**Films that contain oxygen: ionisation energy and surface energy**

Below are PBE results for 10 films that contain oxygen. The calculations were run in VASP and give the ionisation energy and surface energy of each crystal.

| crystal | crystal structure | film | ionisation energy (eV) | surface energy (J/m²) |
|---|---|---|---|---|
| Ag2CO3(001) | P2_1/m | 5.0 Å | 5.8 | 0.29 |
| La2SO6(001) | C2/c | 4.0 Å | 5.4 | 0.64 |
| GeO2(100) | rutile | 4.5 Å | 8.6 | 0.74 |
| TaAlO4(010) | Pbcn | 5.7 Å | 7.5 | 0.75 |
| AlInCu2O4(010) | C2/m | 7.7 Å | 4.6 | 0.77 |
| ZrHfO4(110) | I4_1/a | 3.6 Å | 6.2 | 0.80 |
| HfGeO4(100) | Cmmm | 9.8 Å | 7.7 | 0.90 |
| MgGeO3(0001) | R-3 | 13.9 Å | 5.8 | 0.91 |
| LuTaO4(010) | C2/c | 5.4 Å | 7.1 | 1.31 |
| ZrO2(100) | P4_2/nmc | 9.0 Å | 5.1 | 1.32 |

The surface energy of ZrO2(100) is the highest in this set, at 1.32 J/m². At the other end, Ag2CO3(001) has a surface energy of 0.29 J/m². The data give no sign of a systematic connection between ionisation energy and surface energy.